Density and volume per atom of crystals of space group Im-3m that contain germanium

Below you will find 8 crystals of space group Im-3m that contain germanium, together with their density and volume per atom. These numbers were calculated using Quantum ESPRESSO 7.5 and PBEsol. The mean atomic mass in the table is not a result of the calculations. It follows directly from the chemical formula.

```
crystal    mean atomic mass (u)  density (g/cm³)  volume per atom (Å³)
Ti4Ni7Ge6                    61              7.8                13.040
Zr4Co7Ge6                    71              8.6                13.854
Ti4Co7Ge6                    61              8.0                12.696
Zr4Ni7Ge6                    71              8.3                14.208
Ti4Ir7Ge6                   116             12.9                14.957
Ti4Pd7Ge6                    81              8.7                15.350
Zr4Ir7Ge6                   126             13.2                15.867
Hf4Co7Ge6                    92             11.2                13.621
```

The largest volume per atom in this table is that of Zr4Ir7Ge6, 15.867 Å³, while the smallest is that of Ti4Co7Ge6, 12.696 Å³. As a rule, crystals with a higher mean atomic mass also have a larger volume per atom, though there are exceptions. Compare Hf4Co7Ge6 with Zr4Ni7Ge6. Although Hf4Co7Ge6 has the higher mean atomic mass of the two (92 u and 71 u), its volume per atom of 13.621 Å³ is smaller than the 14.208 Å³ of Zr4Ni7Ge6. The mean volume per atom is 13.390 Å³ for the 3 crystals that contain cobalt, and 14.684 Å³ for those that do not.